## Crystals of four elements with their computed effective electron mass, band gap and effective hole mass

Listed are 8 crystals of four elements together with their effective electron mass, band gap and effective hole mass. The numbers come from calculations with WC, run in FLEUR. The crystal structures were relaxed beforehand with PBE, a different method from the one used for the values here. The mean atomic mass is not a calculated result. It follows directly from the chemical formula.

```
crystal    structure  mean atomic mass (u)  electron mass (mₑ)  band gap (eV)  hole mass (mₑ)
Li2TaNbO6        R-3                  38.4               0.619          2.776             1.8
Li2TaSbO6        R-3                  41.3               0.636          2.885             2.2
BaNbSbO6        P312                  49.8               0.634          2.380             2.1
AlGa2AsP2       P3m1                  50.5               0.096          1.157             0.2
Sr2ZrHfO6       I4/m                  54.1               0.672          3.790             2.4
Cs2NaBiF6      Fm-3m                  61.2               2.878          4.965             5.8
CsKICl           R3m                  83.6               0.386          3.790             1.7
BaCd2AsP        P4mm                  93.6               0.207          0.301             0.3
```

Sorting the crystals by effective electron mass gives exactly the same order as sorting them by effective hole mass, with no exceptions. The largest effective hole mass in the table belongs to Cs2NaBiF6, at 5.8 mₑ. At the other end, AlGa2AsP2 has the smallest effective hole mass, at 0.2 mₑ.